Using r2SCAN within VASP, we calculated the Fermi velocity, degree of spin polarisation near the Fermi level and net spin moment per atom of 9 crystals of two elements. The results are collected in the table.

| crystal | structure | mean Fermi velocity (×10⁵ m/s) | degree of spin polarisation (%) | net moment per atom (μB) |
|---|---|---|---|---|
| GdAg | CsCl type | 4.3 | 25.0 | 3.8 |
| FeCo3 | P4/mmm | 4.2 | 63.3 | 2.0 |
| TaFe3 | Fm-3m | 4.3 | 20.6 | 1.4 |
| MnIn2 | P4/mmm | 6.7 | 20.6 | 1.1 |
| Fe2P | antifluorite | 3.0 | 73.4 | 0.9 |
| CoW | R-3m | 4.8 | 10.0 | 0.8 |
| HfCo | CsCl type | 5.6 | 63.5 | 0.5 |
| Cu3Ru | Fm-3m | 2.6 | 66.3 | 0.4 |
| Ag2Mo | Immm | 4.1 | 48.0 | 0.3 |

The Fermi velocity ranges from 2.6 ×10⁵ m/s for Cu3Ru to 6.7 ×10⁵ m/s for MnIn2. With some exceptions, the crystals with a higher Fermi velocity show a lower degree of spin polarisation near the Fermi level. One departure from the trend concerns HfCo and GdAg: the Fermi velocity of HfCo is higher (5.6 ×10⁵ m/s versus 4.3 ×10⁵ m/s), yet its degree of spin polarisation near the Fermi level (63.5 %) is higher than that of GdAg (25.0 %).